The following Debye temperature, shear modulus and longitudinal speed of sound of 12 crystals of space group I-4 come from calculations I ran in VASP 6.6.1 with PBEsol.

| crystal | elastic Debye temperature (K) | shear modulus (GPa) | longitudinal speed of sound (km/s) |
|---|---|---|---|
| LiIn2AgTe4 | 156.4 | 12.15 | 3.02 |
| LiSiBS4 | 417.6 | 24.99 | 5.96 |
| LiGeBS4 | 356.8 | 22.59 | 5.17 |
| Ga4InP5 | 398.5 | 47.94 | 5.78 |
| BPO4 | 688.3 | 59.33 | 7.03 |
| Ga2CdO4 | 306.0 | 25.76 | 4.69 |
| BAsO4 | 489.3 | 40.65 | 5.45 |
| MgHgPb2As4 | 175.5 | 17.43 | 3.27 |
| BSbO4 | 312.9 | 20.63 | 3.89 |
| BBiO4 | 199.7 | 11.78 | 2.76 |
| ZnCdSn2As4 | 247.4 | 27.58 | 4.12 |
| GeSnSe4 | 148.0 | 9.20 | 2.38 |

I find the largest value of longitudinal speed of sound for BPO4, 7.03 km/s, and the smallest for GeSnSe4, 2.38 km/s. Where the Debye temperature is higher, the longitudinal speed of sound tends to be higher too. BAsO4 goes against this. Its Debye temperature is higher than that of LiSiBS4 (489.3 K against 417.6 K), yet its longitudinal speed of sound is lower (5.45 km/s against 5.96 km/s). Down the group, the longitudinal speed of sound drops steadily: BPO4 7.03 km/s, BAsO4 5.45 km/s, BSbO4 3.89 km/s, BBiO4 2.76 km/s.